**The maximum zone-centre phonon frequency without LO shift, density and minimum optical phonon frequency of crystals that contain antimony**

Here are the maximum zone-centre phonon frequency without LO shift, density and minimum optical phonon frequency I calculated for 15 crystals that contain antimony, using PBEsol as implemented in Quantum ESPRESSO.

\begin{tabular}{lrrrr}
\hline
crystal & structure & max. phonon at Γ, no LO shift (cm⁻¹) & density (g/cm³) & min. optical phonon at Γ (cm⁻¹) \\
\hline
Na2NbSbO6 & P4/mmm & 857.81 & 4.859 & -126 \\
In4SbAs2P & R3m & 302.35 & 5.456 & 29 \\
In2BSb2P & I-4m2 & 485.40 & 5.598 & 30 \\
GaInSb2 & R3m & 206.19 & 5.621 & 34 \\
In3SbAs2 & I-4m2 & 203.69 & 5.636 & 39 \\
Al4SbAs2P & R3m & 422.44 & 3.594 & 48 \\
AlIn2Sb2P & I-4m2 & 327.80 & 4.979 & 48 \\
Al3GaSb2As2 & P-4m2 & 354.99 & 4.391 & 51 \\
Al2BSb3 & I-4m2 & 502.44 & 4.736 & 53 \\
AlGa2SbAs2 & I-4m2 & 355.60 & 4.929 & 57 \\
AlBSb2 & P-4m2 & 517.47 & 5.035 & 74 \\
B4SbAs3 & Cm & 703.28 & 5.519 & 114 \\
BaTaSbO6 & F-43m & 872.63 & 7.075 & 130 \\
MgAgSb & half-Heusler & 180.08 & 6.218 & 138 \\
NaSbO3 & R-3 & 630.12 & 4.828 & 148 \\
\hline
\end{tabular}

Sorting the table by maximum zone-centre phonon frequency without LO shift does not bring the minimum optical phonon frequency into any recognisable order. Although the maximum zone-centre phonon frequency without LO shift of Na2NbSbO6 (857.81 cm⁻¹) is close to that of BaTaSbO6 (872.63 cm⁻¹), the two crystals are quite far apart in minimum optical phonon frequency, with -126 cm⁻¹ against 130 cm⁻¹. The maximum zone-centre phonon frequency without LO shift ranges from 180.08 cm⁻¹ for MgAgSb up to 872.63 cm⁻¹ for BaTaSbO6. Averaged over the 3 crystals that contain oxygen, the maximum zone-centre phonon frequency without LO shift is 786.85 cm⁻¹, compared with 380.14 cm⁻¹ for the rest. When you go through the phonon frequencies in the table, keep in mind that a negative number marks an imaginary mode, which means this form of the structure is not stable. It is worth remembering that some of these crystals exist only on paper, and calculations of this kind don't show whether all of them can be made.